Calculated band gaps for crystals of three elements

The table lists the band gaps of 10 crystals of three elements, calculated with PBE0 in VASP 6.6.1. All structures had been relaxed beforehand with PBEsol. The mean atomic mass was obtained from the formula and is not an output of the runs.

```
crystal           band gap (eV)  mean atomic mass (u)
MgPb2Br6 (P-31m)          3.804                102.01
Ga5CuSe8 (P-42m)          2.241                 74.57
GaIn3O6 (R3)              3.707                 51.02
In2B3N5 (C2)              4.030                 33.21
Na5ReO6 (C2/m)            4.255                 33.10
TiZnO3 (R-3)              5.467                 32.25
MgZnO2 (Cm)               4.339                 30.42
GdB3O6 (C2/c)             8.122                 28.57
Si2GeN4 (Imma)            3.990                 26.40
MgTiO3 (R3c)              5.777                 24.03
```

The band gap ranges from 2.241 eV for Ga5CuSe8 to 8.122 eV for GdB3O6. Crystals with a higher mean atomic mass mostly have a smaller band gap.

TiZnO3 and Si2GeN4 run counter to this tendency. The mean atomic mass of TiZnO3 (32.25 u) exceeds that of Si2GeN4 (26.40 u), whereas the band gap of TiZnO3 (5.467 eV) is larger than that of Si2GeN4 (3.990 eV). Averaged over the 6 crystals that contain oxygen, the band gap is 5.278 eV. For the rest it is 3.516 eV.